## Mean nearest-neighbour distance and surface energy of films that contain magnesium

Here we list mean nearest-neighbour distance and surface energy for 10 films that contain magnesium. The calculations used PET-OMat-S and were run in UPET.

```
crystal        crystal structure    film  mean nearest-neighbour distance (Å)  surface energy (J/m²)
MgSiN2(010)               Pna2_1  16.2 Å                                1.814                  1.955
Mg2SbN3(110)              Cmc2_1  15.4 Å                                2.015                  1.496
MgGaN(100)                P4/nmm   7.9 Å                                1.944                  1.132
MgAg2(110)                  C2/m   5.9 Å                                2.825                  0.806
MgCuP(100)                  Pnma   6.5 Å                                2.415                  0.801
MgIn(101)                 P4/mmm  13.1 Å                                3.148                  0.451
Mg2SeS(11-20)               P3m1  10.4 Å                                2.455                  0.448
Mg3Bi2(11-20)              P-3m1   7.1 Å                                2.946                  0.438
MgS(001)               rock salt   7.8 Å                                2.563                  0.399
Li2MgPb(0001)           P6_3/mmc  17.3 Å                                2.879                  0.256
```

As a rule of thumb, a larger mean nearest-neighbour distance comes with a lower surface energy in this table. Some crystals do not follow it. The trend does not hold for MgIn(101) and MgS(001). Mean nearest-neighbour distance: 3.148 Å for MgIn(101), 2.563 Å for MgS(001). Surface energy: 0.451 J/m² for MgIn(101), 0.399 J/m² for MgS(001). So MgIn(101) has the larger mean nearest-neighbour distance, but its surface energy is higher. MgAg2(110) and Mg2SeS(11-20) are another exception. MgAg2(110) has the larger mean nearest-neighbour distance (2.825 Å against 2.455 Å), but its surface energy is higher: 0.806 J/m² against 0.448 J/m². The mean nearest-neighbour distance is largest for MgIn(101) and smallest for MgSiN2(010). The values are 3.148 Å and 1.814 Å.